### Volume per atom and band gap of crystals that contain aluminium

The volume per atom and band gap were calculated for 11 crystals that contain aluminium. The method is PBE. The program is ABINIT.

```
crystal   structure  volume per atom (Å³)  band gap (eV)
TaAl2      fluorite                  20.5          0.000
Ta4AlC3    P6_3/mmc                  12.9          0.000
Al3Mo2       I4/mmm                  15.5          0.000
V4AlC3     P6_3/mmc                  10.5          0.000
AlAg          P-3m1                  17.1          0.000
TiTaAlCo       Pmmm                  14.9          0.000
TaAl      CsCl type                  16.8          0.000
AlIn2BN4       P3m1                  12.1          0.580
InAlN2       Pmn2_1                  13.1          0.968
Al3P2N       Cmc2_1                  16.7          1.963
AlTlO2        Fd-3m                  16.6          2.189
```

The volume per atom is largest for TaAl2 (20.5 Å³) and smallest for V4AlC3 (10.5 Å³). Knowing the volume per atom does not help to predict the band gap in this set.